**Net spin moments per atom of crystals of space group Cmce**

For 9 crystals of space group Cmce, the net spin moments per atom were calculated with r2SCAN using VASP, and the results are given below. These calculations were performed on structures that had already been relaxed at the PBE+U level. The mean atomic mass is not a calculated result but follows directly from the chemical formula.

\begin{tabular}{lrr}
\hline
crystal & net moment per atom (μB) & mean atomic mass (u) \\
\hline
Sr2In2NiO6 & 0.138 & 50.87 \\
Mn2Co3O8 & 0.539 & 31.90 \\
Ba4Co2O7 & 0.000 & 59.94 \\
Sr4Co2O7 & 0.308 & 44.64 \\
V2ZnPb2O8 & 0.000 & 54.59 \\
Ca4Co2O7 & 0.000 & 30.01 \\
Mn3Fe2O8 & 0.077 & 31.12 \\
KSrMnO3 & 0.000 & 38.28 \\
NaSrMnO3 & 0.667 & 35.59 \\
\hline
\end{tabular}

No monotonic trend of the net spin moment per atom is found along the series Ca4Co2O7 0.000 μB, Sr4Co2O7 0.308 μB, Ba4Co2O7 0.000 μB, although only a single element is replaced by the next one down its group. In this table, the net spin moment per atom does not follow the mean atomic mass in any clear way.